### Reading a table of change in volume per atom and distance to the site's neighbours for point defects in crystals that contain carbon

We calculated the change in volume per atom and distance to the site's neighbours of 12 point defects in crystals that contain carbon with SevenNet-l3i5, running the calculations in SevenNet 0.13.0. The table gathers the results.

| crystal | crystal structure | defect | change in volume (%) | mean distance to neighbours (Å) |
|---|---|---|---|---|
| Nb4SiC3 | P6_3/mmc | 25% Sb | 1.9 | 3.0067 |
| VWC2 | Pmm2 | 6.25% B | 0.8 | 2.2138 |
| Si3Ge2C | P3m1 | 16.7% Ga, +2.25% biaxial strain in the (0001) plane | -0.1 | 2.2681 |
| Nb2GaC | P6_3/mmc | Ti-doped, cell of 32 atoms | -0.4 | 2.1500 |
| Hf8CN4 | R-3m | Zr-doped, cell of 52 atoms | 0.1 | 2.2982 |
| Ta3Nb2C5 | C2/m | 16.7% Hf | 1.1 | 2.2758 |
| Ta2NbCN2 | Pm | Hf-doped, cell of 36 atoms | 0.4 | 2.2096 |
| SnC | zinc blende | 12.5% N | -0.1 | 2.2136 |
| ZnAl3C3 | R3m | 14.3% Cd | 1.1 | 2.3542 |
| HfNbCN | R3m | S-doped, cell of 28 atoms | 3.3 | 2.4792 |
| Zr4C3N | R-3m | F-doped, cell of 32 atoms | 0.6 | 2.4637 |
| TiC | rock salt | Se-doped, cell of 54 atoms | 2.2 | 2.3723 |

Start by finding the ends of the range. Nb4SiC3 with 25% Sb has the largest distance to the site's neighbours in the table, 3.0067 Å, and Ti-doped Nb2GaC has the smallest distance to the site's neighbours, 2.1500 Å. As a rough rule, crystals with a larger change in volume per atom also tend to have a larger distance to the site's neighbours. The trend breaks for VWC2 with 6.25% B and Zr-doped Hf8CN4: VWC2 with 6.25% B has a larger change in volume per atom (0.8 %, against 0.1 % for Zr-doped Hf8CN4), but the distance to the site's neighbours of VWC2 with 6.25% B is smaller, at 2.2138 Å against 2.2982 Å.